Results for films with (010) faces: band gap, ionisation energy and electron affinity

For 20 films with (010) faces, the band gap, ionisation energy and electron affinity were calculated with LDA using SIESTA. The results are tabulated below. The geometries came from an earlier relaxation with r2SCAN.

```
crystal           crystal structure    film  band gap (eV)  ionisation energy (eV)  electron affinity (eV)
Au2O3(010)                     Fdd2   9.6 Å           0.20                     6.9                   6.704
Ag2SO4(010)                    Fddd   8.5 Å           1.24                     6.3                   5.094
AlGa4InN6(010)                   Cm   9.8 Å           1.82                     6.3                   4.451
Nb2O5(010)                     Pmmn  19.3 Å           1.11                     6.0                   4.913
Cd5HgS6(010)                     Cm  12.6 Å           1.28                     5.9                   4.638
ZnCdSeS(010)                 Pmc2_1  14.1 Å           1.40                     5.9                   4.499
CaCd2C3N6(010)                 C2/m  10.7 Å           2.59                     5.6                   3.060
Mg2Zn2CdTe5(010)               Imm2   8.9 Å           1.97                     5.6                   3.677
Na2CuF4(010)                 P2_1/c   9.2 Å           0.65                     5.5                   4.832
GaIn2AsP2(010)                   Cc   6.2 Å           0.51                     5.3                   4.831
Zn2SiO4(010)                   Pbam   4.7 Å           1.96                     5.2                   3.253
Cd2Pb3Se5(010)                 C2/m   6.0 Å           1.15                     5.0                   3.818
CaC2(010)                      C2/c   6.1 Å           1.67                     4.9                   3.228
HfGeN2O(010)                     Cc  12.3 Å           1.96                     4.9                   2.934
Sc2GeTe3Se(010)                Imm2  11.6 Å           0.41                     4.8                   4.429
GeSnSb2Te5(010)                  Cm   6.2 Å           0.85                     4.8                   3.941
ScAlN2(010)                  Pna2_1  13.7 Å           2.71                     4.7                   2.015
CdSb(010)                      Pbca   8.3 Å           0.65                     4.7                   4.010
Mg2TaN3(010)                   C2/m   9.2 Å           0.56                     4.6                   4.089
SnPb4S5(010)                   Immm  11.6 Å           1.11                     4.5                   3.372
```

- Of all entries, ScAlN2(010) gave the largest band gap (2.71 eV) and Au2O3(010) the smallest (0.20 eV).
- Crystals with a larger band gap mostly had a smaller electron affinity.
- Ag2SO4(010) (band gap 1.24 eV, electron affinity 5.094 eV) and Sc2GeTe3Se(010) (band gap 0.41 eV, electron affinity 4.429 eV) did not fit: the crystal with the larger band gap had the larger electron affinity.
- Averaged over the 5 crystals that contain nitrogen, the band gap was 1.93 eV, against 1.08 eV for the rest.